So far, 12 crystals of space group R3m that contain sulfur have been calculated with PBE+D4 in CP2K, and their lattice parameter a and band gap are listed in the table. Unlike the other columns, the mean atomic mass comes from the formula and not from the calculations.

```
crystal,mean atomic mass (u),a (Å),band gap (eV)
ZnS,48.72,3.8051,2.15
MgZn3CdS5,49.32,3.8985,1.65
CdZnS2,60.48,3.9649,1.31
Al2SeS,41.25,3.6375,1.12
Cd5Se2S3,81.62,4.2265,0.64
InS,73.44,3.8917,0.61
As2Te2S,87.42,3.9227,0.35
Al4TeSeS2,47.33,3.7252,0.32
Ga4TeSeS2,68.70,3.7684,0.31
BiSbS3,85.38,3.9684,0.25
In4TeSeS2,91.25,4.0426,0.20
BiS3,76.29,4.0960,0.00
```

Ranked by lattice parameter a, Cd5Se2S3 stands at the top with 4.2265 Å and Al2SeS at the bottom with 3.6375 Å. With some exceptions, the crystals whose lattice parameter a is larger also show a higher mean atomic mass. Against this trend, BiS3 has a larger lattice parameter a than As2Te2S (4.0960 Å and 3.9227 Å), but its mean atomic mass of 76.29 u is lower than the 87.42 u of As2Te2S. The lattice parameter a of CdZnS2 (3.9649 Å) is close to that of BiSbS3 (3.9684 Å), but the mean atomic mass is not: 60.48 u compared with 85.38 u. On average, the lattice parameter a comes to 4.0300 Å for the 3 crystals that contain cadmium, against 3.8731 Å for the rest.